Below, 10 crystals of two elements are listed together with their density of states near the Fermi level and Fermi velocity, which were obtained from LDA calculations in Quantum ESPRESSO 7.5. The crystal structures had been relaxed with r2SCAN before these calculations were made. The values of mean atomic mass were obtained from the formula, not from the calculations.

```json
[
  {"crystal": "KS", "structure": "P6_3/mmc", "DOS within 0.2 eV of the Fermi level (states/eV per atom)": 3.3, "mean atomic mass (u)": 35.58, "mean Fermi velocity (×10⁵ m/s)": 0.7},
  {"crystal": "KS", "structure": "NiAs type", "DOS within 0.2 eV of the Fermi level (states/eV per atom)": 1.2, "mean atomic mass (u)": 35.58, "mean Fermi velocity (×10⁵ m/s)": 2.7},
  {"crystal": "TiSi", "structure": "Cmmm", "DOS within 0.2 eV of the Fermi level (states/eV per atom)": 0.6, "mean atomic mass (u)": 37.98, "mean Fermi velocity (×10⁵ m/s)": 4.3},
  {"crystal": "AlCo", "structure": "CsCl type", "DOS within 0.2 eV of the Fermi level (states/eV per atom)": 0.5, "mean atomic mass (u)": 42.96, "mean Fermi velocity (×10⁵ m/s)": 3.1},
  {"crystal": "TiCo", "structure": "CsCl type", "DOS within 0.2 eV of the Fermi level (states/eV per atom)": 1.4, "mean atomic mass (u)": 53.40, "mean Fermi velocity (×10⁵ m/s)": 3.2},
  {"crystal": "TcN", "structure": "NiAs type", "DOS within 0.2 eV of the Fermi level (states/eV per atom)": 0.6, "mean atomic mass (u)": 55.50, "mean Fermi velocity (×10⁵ m/s)": 5.5},
  {"crystal": "TiCu", "structure": "P4/nmm", "DOS within 0.2 eV of the Fermi level (states/eV per atom)": 0.6, "mean atomic mass (u)": 55.71, "mean Fermi velocity (×10⁵ m/s)": 3.9},
  {"crystal": "ZrSi", "structure": "Cmmm", "DOS within 0.2 eV of the Fermi level (states/eV per atom)": 0.5, "mean atomic mass (u)": 59.65, "mean Fermi velocity (×10⁵ m/s)": 4.3},
  {"crystal": "CoAs", "structure": "NiAs type", "DOS within 0.2 eV of the Fermi level (states/eV per atom)": 0.6, "mean atomic mass (u)": 66.93, "mean Fermi velocity (×10⁵ m/s)": 4.8},
  {"crystal": "TaSi", "structure": "Cmmm", "DOS within 0.2 eV of the Fermi level (states/eV per atom)": 0.4, "mean atomic mass (u)": 104.52, "mean Fermi velocity (×10⁵ m/s)": 8.2}
]
```

A tendency is seen for the mean atomic mass to rise with the Fermi velocity: a higher Fermi velocity mostly goes with a higher mean atomic mass. Against the trend, a higher Fermi velocity is found for TiSi than for TiCo (4.3 ×10⁵ m/s and 3.2 ×10⁵ m/s), whereas the mean atomic mass of TiSi is lower: 37.98 u, compared with 53.40 u. A further exception is found for TcN and ZrSi: the Fermi velocity of TcN is higher (5.5 ×10⁵ m/s against 4.3 ×10⁵ m/s), yet its mean atomic mass is lower (55.50 u against 59.65 u). The Fermi velocity ranges from 0.7 ×10⁵ m/s for KS (P6_3/mmc) to 8.2 ×10⁵ m/s for TaSi. A mean Fermi velocity of 5.6 ×10⁵ m/s is found for the 3 crystals that contain silicon, compared with 3.4 ×10⁵ m/s for the rest.